Here we compare 10 crystals that contain oxygen in terms of their density and band gap. The values were computed with PBE, using VASP.

```
crystal       structure  density (g/cm³)  band gap (eV)
Li2ZnSiGeO6          P2            3.036           3.43
SnPO3            P2_1/c            3.092           3.78
ScAl3O6              Cm            3.711           4.31
Si3CO8             Cmmm            3.995           1.96
ZrTi2NbO8         I-4m2            4.617           0.00
Zn4CuO5             R3m            5.485           0.00
Ba6Sr6Pb4SO3       Fmm2            5.578           0.00
AlGa3O6             R32            5.647           2.96
In2CO              P3m1            6.262           0.00
AgHgO            P4/mmm            9.533           0.00
```

The density spans a range from 3.036 g/cm³ for Li2ZnSiGeO6 to 9.533 g/cm³ for AgHgO. As a rule, crystals with a higher density tend to have a smaller band gap, though the tendency is not strict. Compare AlGa3O6 with ZrTi2NbO8. Although AlGa3O6 has the higher density (5.647 g/cm³ versus 4.617 g/cm³), its band gap of 2.96 eV is larger than that of ZrTi2NbO8, which is 0.00 eV. It is instructive to look at Ba6Sr6Pb4SO3 and AlGa3O6. Their density hardly differs (5.578 g/cm³, 5.647 g/cm³), but the band gap of Ba6Sr6Pb4SO3 is 0.00 eV and that of AlGa3O6 is 2.96 eV.